Using LDA as implemented in SIESTA 5.4.2, we computed the maximum atomic spin moment and degree of spin polarisation near the Fermi level of 11 crystals of three elements. The table below summarizes these values. The crystal structures used here had been relaxed beforehand with a different method, PBEsol. The column for mean atomic mass is derived from each formula and does not depend on the calculations.

```
crystal            max. spin moment of an atom (μB)  degree of spin polarisation (%)  mean atomic mass (u)
FePb2N2 (I4/mmm)                              2.735                               26                  99.7
CoRu3Mo3 (R3m)                                0.562                                9                  92.9
FeNi2Pt (Cmmm)                                2.838                               60                  92.1
FeCo2Pd (P4/mmm)                              2.780                               63                  70.0
MnCo2Ni5 (Cmmm)                               2.650                               29                  58.3
MnFe4Co (Pm)                                  2.396                               13                  56.2
ZrRu2N3 (I4/mmm)                              0.385                                8                  55.9
Co2SiGe (P2_1/m)                              0.069                                5                  54.6
AlCo2Ni (Pmmm)                                0.947                               61                  50.9
ZrMnSi2 (Pmn2_1)                              1.073                               46                  50.6
Nb2Cr2C3 (I4/mmm)                             0.223                                9                  46.5
```

There is a broad tendency for the maximum atomic spin moment to be larger in crystals whose degree of spin polarisation near the Fermi level is higher. The trend does not hold for AlCo2Ni and FePb2N2. Although the degree of spin polarisation near the Fermi level of AlCo2Ni, 61 %, is higher than that of FePb2N2, 26 %, its maximum atomic spin moment is smaller, at 0.947 μB against 2.735 μB. Averaged over the 3 crystals that contain nickel, the degree of spin polarisation near the Fermi level is 50 %, compared with 22 % for the remaining ones.